The Young's modulus and elastic constant C12 of selected crystals that contain silicon, as calculated

This data set lists the Young's modulus and elastic constant C12 of 13 crystals that contain silicon, all calculated with LDA in CP2K 2026.2.

```
crystal	Young's modulus (GPa)	C12 (GPa)
Ca2Si (antifluorite)	65.2	17.3
SiSn (R-3m)	75.1	40.1
Si5Ge3Sn2 (R3m)	92.8	41.1
SiGe2Pb (P-4m2)	96.6	25.0
Si3Ge2Sn (P3m1)	130.5	41.1
Si3C (R-3m)	137.8	97.9
NiSi2 (fluorite)	150.8	147.3
Si2GeC (P-4m2)	160.7	117.5
Si7C (P-43m)	190.5	74.9
CoSi2 (fluorite)	201.2	163.6
ZrSiS (P4/nmm)	254.0	85.5
SiPbC2 (P3m1)	279.9	90.4
Ni3Si (Cu3Au type)	323.6	203.7
```

Across the table, crystals with a higher Young's modulus tend to have a higher elastic constant C12 as well, although the trend is not strict. Set against NiSi2, ZrSiS breaks the pattern: with 254.0 GPa its Young's modulus is higher than the 150.8 GPa of NiSi2, but with 85.5 GPa its elastic constant C12 is lower than the 147.3 GPa of NiSi2. Another case of this kind involves Si7C and Si3C. With 190.5 GPa, the Young's modulus of Si7C is higher than the 137.8 GPa found for Si3C, and yet the elastic constant C12 of Si7C (74.9 GPa) is lower than that of Si3C (97.9 GPa). The 3 crystals that contain tin have a mean elastic constant C12 of 40.8 GPa, compared with 102.3 GPa for the rest. The elastic constant C12 ranges from 17.3 GPa for Ca2Si up to 203.7 GPa for Ni3Si.